## A table of work function and net spin moment per atom for films that contain nickel

We report the work function and net spin moment per atom of 13 films that contain nickel, calculated at the LDA level with VASP 6.6.1. Before the calculations, the structures were relaxed using PBEsol.

```json
[
  {"crystal": "Mn2CoNi(110)", "crystal structure": "P4/mmm", "film": "8.1 Å", "work function (eV)": 4.99, "net moment per atom (μB)": 2.0},
  {"crystal": "Fe2CoNi(110)", "crystal structure": "P4/mmm", "film": "6.1 Å", "work function (eV)": 5.17, "net moment per atom (μB)": 2.0},
  {"crystal": "Fe2NiPt(110)", "crystal structure": "Pmmm", "film": "8.5 Å", "work function (eV)": 5.39, "net moment per atom (μB)": 1.6},
  {"crystal": "CoNi(11-20)", "crystal structure": "WC type", "film": "8.6 Å", "work function (eV)": 4.86, "net moment per atom (μB)": 1.2},
  {"crystal": "FeNi2Pt(110)", "crystal structure": "Pmmm", "film": "8.4 Å", "work function (eV)": 5.51, "net moment per atom (μB)": 1.1},
  {"crystal": "MnGaNi2(100)", "crystal structure": "I4/mmm", "film": "5.6 Å", "work function (eV)": 4.74, "net moment per atom (μB)": 1.0},
  {"crystal": "CoNiPd(11-20)", "crystal structure": "–", "film": "8 Å, Pd at the surface", "work function (eV)": 4.93, "net moment per atom (μB)": 0.9},
  {"crystal": "CoNiPd2(110)", "crystal structure": "Pmmm", "film": "8.5 Å", "work function (eV)": 5.41, "net moment per atom (μB)": 0.8},
  {"crystal": "FeNiB(110)", "crystal structure": "Fmmm", "film": "7.1 Å", "work function (eV)": 4.93, "net moment per atom (μB)": 0.6},
  {"crystal": "NiPd3(001)", "crystal structure": "C2/c", "film": "6.6 Å", "work function (eV)": 5.54, "net moment per atom (μB)": 0.5},
  {"crystal": "NiCu(110)", "crystal structure": "P4/mmm", "film": "3.5 Å", "work function (eV)": 5.26, "net moment per atom (μB)": 0.2},
  {"crystal": "AlNi3(311)", "crystal structure": "Cu3Au type", "film": "6.4 Å", "work function (eV)": 4.82, "net moment per atom (μB)": 0.1},
  {"crystal": "Ni2Cu5(110)", "crystal structure": "–", "film": "9 Å, Ni at the surface", "work function (eV)": 4.93, "net moment per atom (μB)": 0.1}
]
```

For the 5 crystals that contain cobalt, the net spin moment per atom averages 1.4 μB. The other crystals average 0.7 μB. In this table, the net spin moment per atom and the work function show no clear relation.